Band gap and ionisation energy of films that contain potassium

Below are band gap and ionisation energy for 8 films that contain potassium. All values come from HSE06@PBE calculations run in GPAW. All structures were taken from an earlier relaxation with PBE.

| crystal | crystal structure | film | band gap (eV) | ionisation energy (eV) |
|---|---|---|---|---|
| KAlF4(100) | I-4m2 | 11.0 Å | 8.3 | 10.7 |
| RbKGeF6(11-20) | P3m1 | 11.7 Å | 7.6 | 9.7 |
| K3BrCl2(11-20) | P-6m2 | 8.9 Å | 5.3 | 6.8 |
| Cs2KI3(001) | – | 11 Å, Cs at the surface | 4.7 | 5.7 |
| K6Au6Ge3Te4Se8(010) | – | 10 Å, Te at the surface | 2.0 | 5.6 |
| KNa2AuO2(001) | Pnnm | 5.9 Å | 2.3 | 4.4 |
| KNaTe(001) | Pnma | 18.7 Å | 2.5 | 4.1 |
| K2PdC2(11-20) | P-3m1 | 10.4 Å | 2.1 | 3.5 |

No crystal in the table exceeds the band gap of KAlF4(100), 8.3 eV, and none falls below that of K6Au6Ge3Te4Se8(010), 2.0 eV. In general, the band gap increases with the ionisation energy, though not in every case. Compare K6Au6Ge3Te4Se8(010) and KNaTe(001). With 5.6 eV, the ionisation energy of K6Au6Ge3Te4Se8(010) is higher than the 4.1 eV of KNaTe(001), yet its band gap, 2.0 eV, is smaller than 2.5 eV. Cs2KI3(001) and K6Au6Ge3Te4Se8(010) have nearly the same ionisation energy (5.7 eV and 5.6 eV) but clearly different band gaps (4.7 eV and 2.0 eV).